The table lists the density, net spin moment per atom and density of states near the Fermi level of 7 crystals that contain antimony, as calculated with PBE in VASP.

| crystal | density (g/cm³) | net moment per atom (μB) | DOS within 0.2 eV of the Fermi level (states/eV per atom) |
|---|---|---|---|
| Ce2Sb (I4/mmm) | 7.57 | 0.507 | 3.8 |
| Ni2WSb (Heusler) | 12.08 | 0.252 | 1.0 |
| Cr2BiSb (P-6m2) | 8.27 | 1.494 | 0.6 |
| FeCu3Sb2 (P4mm) | 8.23 | 0.448 | 0.6 |
| MnCoSb2As2 (Pm) | 7.47 | 0.339 | 0.4 |
| Mn2FeCuSb2 (R3m) | 7.45 | 1.167 | 0.4 |
| Ca2FeSbO6 (P4/mmm) | 4.77 | 0.381 | 0.3 |

Where the density of states near the Fermi level is higher, the density is usually higher too. An exception is seen for Ce2Sb and Cr2BiSb: Ce2Sb has the higher density of states near the Fermi level of the two (3.8 states/eV per atom against 0.6 states/eV per atom), yet its density is lower (7.57 g/cm³ against 8.27 g/cm³). At the top of the range in density of states near the Fermi level stands Ce2Sb with 3.8 states/eV per atom. At the bottom stands Ca2FeSbO6 with 0.3 states/eV per atom.